## Band gap and effective electron mass for a set of crystals of space group R-3m

Each of the 15 crystals of space group R-3m in the table was calculated with WC using FLEUR MaX-R8.1, and the columns give their band gap and effective electron mass. Before these calculations, the structures were relaxed with a different method, PBEsol. We should keep in mind that WC usually gives band gaps smaller than the measured values. Calculations of this kind cannot tell us whether all of these crystals can actually be made, and some of them exist only on paper.

```
crystal     band gap (eV)  electron mass (mₑ)
GaInN2               0.50                0.28
SrPb3Se2S2           0.68                0.18
CaPb3Se2S2           0.60                0.17
LiGaO2               3.97                0.40
KYO2                 3.99                0.69
Na3Li2F5             6.87                0.67
Sc3Ga2N5             0.88                0.44
KYSe2                1.79                0.51
Ca2PBr               1.43                0.45
MgZnSe2              0.31                0.22
Sc3Al2N5             0.41                0.32
BaPb3Se2S2           0.71                0.19
RbLaSe2              2.18                0.62
RbKSn2O3             0.93                0.27
LiCrO2               0.90                1.15
```

- The largest effective electron mass in the table belongs to LiCrO2 (1.15 mₑ), the smallest to CaPb3Se2S2 (0.17 mₑ).
- If the crystals are compared in pairs, the one with the larger effective electron mass mostly has the larger band gap too.
- LiCrO2 and LiGaO2 show that the rule can fail. The effective electron mass is larger for LiCrO2 (1.15 mₑ) than for LiGaO2 (0.40 mₑ), whereas the band gap is smaller for LiCrO2 (0.90 eV) than for LiGaO2 (3.97 eV).
- Only one element differs between the members of the series CaPb3Se2S2 0.17 mₑ, SrPb3Se2S2 0.18 mₑ, BaPb3Se2S2 0.19 mₑ, moving down a group, and the effective electron mass increases throughout.
- Taking the 3 crystals that contain lithium as one group and the rest as another, the mean effective electron mass comes to 0.74 mₑ and 0.36 mₑ.